Calculated with LDA in CP2K, the substitution energy, change in volume per atom and distance to the site's neighbours of 7 antimony-doped crystals that contain sulfur are collected in the table below.

| crystal | crystal structure | defect | substitution energy (eV) | change in volume (%) | mean distance to neighbours (Å) |
|---|---|---|---|---|---|
| MoSnSe2S2 | P3m1 | Sb-doped, cell of 24 atoms | 0.31 | 3.6 | 2.80 |
| Mo2TeSe2S | P3m1 | Sb-doped, +1.6% biaxial strain in the (0001) plane, cell of 24 atoms | 1.00 | −0.5 | 2.76 |
| CdSnS3 | R32 | Sb-doped, cell of 40 atoms | 1.09 | 1.5 | 2.71 |
| SnSeS | P3m1 | Sb-doped, −1.2% biaxial strain in the (0001) plane, cell of 27 atoms | 1.66 | 0.3 | 2.89 |
| CdHgSeS | P3m1 | Sb-doped, cell of 36 atoms | 1.88 | 0.9 | 2.70 |
| MoSeS | P-3m1 | Sb-doped, cell of 36 atoms | 2.52 | 1.2 | 2.71 |
| GaS | R-3m | Sb-doped, cell of 52 atoms | 2.53 | 1.3 | 2.54 |

Of all entries, Sb-doped SnSeS has the largest distance to the site's neighbours at 2.89 Å, while Sb-doped GaS has the smallest at 2.54 Å. Where substitution energy is higher, distance to the site's neighbours is usually smaller. Against the tendency, Sb-doped SnSeS shows a higher substitution energy than Sb-doped Mo2TeSe2S (1.66 eV vs. 1.00 eV), while its distance to the site's neighbours is larger (2.89 Å vs. 2.76 Å). For the 3 entries that contain tin, the mean distance to the site's neighbours comes to 2.80 Å. For the rest it is 2.68 Å. Defect energies here are for neutral defects, with atoms exchanged with the pure elements.